For 12 crystals of space group Fm-3m, we report the mean nearest-neighbour distance, density and density of states near the Fermi level as obtained from calculations with LDA, run in VASP 6.6.1. No calculation is needed for the mean atomic mass, which is obtained from the composition given by the formula.

```
crystal	mean nearest-neighbour distance (Å)	density (g/cm³)	mean atomic mass (u)	DOS within 0.2 eV of the Fermi level (states/eV per atom)
HgGeH6	1.7346	4.97	34.9	0.12
La2TiMnO6	2.0485	7.17	47.7	0.29
Ba2TiNbO6	2.1624	6.62	51.1	0.20
Mn6GaPdN2	1.9983	8.81	53.4	1.10
Zn2Ni6C	1.9901	9.04	55.0	0.18
Ba2TaRuO6	2.1530	8.51	65.3	0.46
In2Ni6C	2.0451	9.66	66.0	0.64
Fe3Sn	2.5263	9.57	71.6	0.86
Cu3Sb	2.6307	9.25	78.1	0.31
V3W	2.5843	10.52	84.2	1.32
VW3	2.6724	17.02	150.6	0.43
CoW3	2.6456	17.78	152.6	1.12
```

Among the crystals listed, the largest mean nearest-neighbour distance belongs to VW3 (2.6724 Å) and the smallest mean nearest-neighbour distance to HgGeH6 (1.7346 Å). The mean atomic masses and mean nearest-neighbour distances in the table broadly rise together, so that a crystal with a higher mean atomic mass usually also has a larger mean nearest-neighbour distance. One departure from this trend is Zn2Ni6C: its mean atomic mass of 55.0 u is higher than that of La2TiMnO6 (47.7 u), yet its mean nearest-neighbour distance, 1.9901 Å, is smaller than the 2.0485 Å of La2TiMnO6.